## Calculated distance to the site's neighbours, density of states near the Fermi level and change in volume per atom for point defects in crystals that contain niobium

For 8 point defects in crystals that contain niobium, the distance to the site's neighbours, density of states near the Fermi level and change in volume per atom were calculated with r2SCAN using GPAW 26.7.0. The values are given below.

| crystal | crystal structure | defect | mean distance to neighbours (Å) | DOS within 0.4 eV of the Fermi level (states/eV per atom) | change in volume (%) |
|---|---|---|---|---|---|
| ZrNb3Si2C6 | P3m1 | 16.7% N | 1.79 | 0.38 | −1.8 |
| NbVN2 | P-6m2 | 25% Ta | 2.19 | 0.17 | 0.0 |
| TaNbCN | P3m1 | 25% O | 2.28 | 0.43 | 0.2 |
| TaNbN2 | P-3m1 | 25% S | 2.51 | 0.42 | 10.0 |
| Nb2Al3Cu | P6_3/mmc | 25% Pd | 2.52 | 0.35 | 0.9 |
| TiTaNbC3 | P3m1 | 16.7% P | 2.57 | 0.36 | 7.7 |
| NbAl10Mo | R-3 | 10% Zn | 2.80 | 0.38 | −0.1 |
| NbSi2 | P6_422 | 16.7% As | 2.88 | 0.28 | 1.8 |

When distance to the site's neighbours is compared with density of states near the Fermi level, no clear pattern is found for these crystals. The highest density of states near the Fermi level in the table is found for TaNbCN with 25% O (0.43 states/eV per atom), and the lowest density of states near the Fermi level for NbVN2 with 25% Ta (0.17 states/eV per atom). A mean density of states near the Fermi level of 0.40 states/eV per atom is obtained for the 3 crystals that contain tantalum, compared with 0.31 states/eV per atom for the others.